Calculated gap between filled and empty levels and maximum atomic spin moment of nitrogen-doped crystals that contain oxygen

For each of 9 nitrogen-doped crystals that contain oxygen, the table gives gap between filled and empty levels and maximum atomic spin moment. Values are results of PBEsol calculations carried out with the unnamed plane-wave code.

| crystal | crystal structure | defect | gap between filled and empty levels (eV) | max. spin moment of an atom (μB) |
|---|---|---|---|---|
| ZnO | P4_2/mnm | N-doped, +3% biaxial strain in the (001) plane, cell of 32 atoms | 0.0 | 0.27 |
| MgV2O6 | Amm2 | N-doped, cell of 36 atoms | 0.2 | 0.45 |
| Zr3GeO8 | Cmmm | N-doped, cell of 24 atoms | 0.6 | 0.57 |
| La2Si2O7 | P2_1/m | N-doped, cell of 44 atoms | 0.5 | 0.51 |
| NbAlO4 | Pbcn | N-doped, cell of 48 atoms | 0.8 | 0.55 |
| WMoO6 | P4/nmm | N-doped, cell of 32 atoms | 0.0 | 0.42 |
| Al3GaO6 | Cm | N-doped, cell of 30 atoms | 1.1 | 0.56 |
| HfSiO4 | P-6m2 | N-doped, cell of 36 atoms | 0.4 | 0.49 |
| Ba3SrTa2O9 | P6_3/m | N-doped, cell of 30 atoms | 0.4 | 0.62 |

The largest maximum atomic spin moment in the table belongs to N-doped Ba3SrTa2O9 (0.62 μB), the smallest to N-doped ZnO (0.27 μB). There is a tendency for the maximum atomic spin moment to be larger in crystals whose gap between filled and empty levels is larger, with some exceptions. A counterexample is N-doped NbAlO4 against N-doped Ba3SrTa2O9: its gap between filled and empty levels is larger (0.8 eV against 0.4 eV), but its maximum atomic spin moment of 0.55 μB is smaller than the 0.62 μB of N-doped Ba3SrTa2O9.